Below you'll find change in volume per atom and distance to the site's neighbours for 11 point defects in crystals that contain boron. These are calculated values (PBE+D3(BJ), run in VASP 6.6.1).

| crystal | crystal structure | defect | change in volume (%) | mean distance to neighbours (Å) |
|---|---|---|---|---|
| AlBN2 | Cm | Hg-doped, cell of 36 atoms | 2.30 | 2.1718 |
| AlB2SbP2 | P3m1 | Si-doped, cell of 24 atoms | -3.65 | 2.0330 |
| BN | I-4m2 | 12.5% Si, −2% biaxial strain in the (001) plane | 4.47 | 1.6712 |
| ScB3N4 | Imm2 | 8.33% Si | -0.91 | 1.6941 |
| Al2GaB3P3N3 | P-62m | Pb-doped, cell of 36 atoms | 1.03 | 2.1028 |
| AlBPN | P-6m2 | Zn-doped, cell of 36 atoms | -0.54 | 1.9294 |
| GaB3P2N2 | Cm | Si-doped, cell of 32 atoms | 0.28 | 1.9320 |
| GaBPN | P-6m2 | O-doped, cell of 36 atoms | -3.55 | 1.9149 |
| LaB2C2 | P4/mbm | 25% P | 10.09 | 1.8660 |
| B3PN2 | R32 | O-doped, cell of 36 atoms | -0.40 | 1.4744 |
| Al2B2AsPN2 | P-6m2 | Te-doped, cell of 32 atoms | 0.59 | 2.0369 |

Comparing the change in volume per atom with the distance to the site's neighbours across the table, there is no clear pattern.